**Calculated minimum direct gaps for crystals that contain silver**

For 11 crystals that contain silver, minimum direct gaps were calculated with PBE using CP2K. The results are listed below. Geometries come from an earlier relaxation with r2SCAN. Unlike the other columns, mean atomic mass follows from the formula alone.

```
crystal     structure  mean atomic mass (u)  minimum direct gap (eV)
Ag2CO3         P2_1/m                 45.96                     1.22
ScAg3Cl4F2     I4/mmm                 54.84                     2.80
La3AgSiS7        P6_3                 64.76                     2.04
InAgS2          I-42d                 71.70                     0.39
Ag3PS4         Pmn2_1                 60.35                     1.17
AgSbSeS           R3m                 85.17                     0.94
La3AgGeS7        P6_3                 68.47                     2.12
Ag6AsPS6           R3                 67.53                     1.61
AgNbO3         P4/mbm                 49.75                     0.92
La3AgSnS7        P6_3                 72.31                     2.14
AgGaS2          I-42d                 60.43                     1.08
```

The data show no consistent pattern between mean atomic mass and minimum direct gap.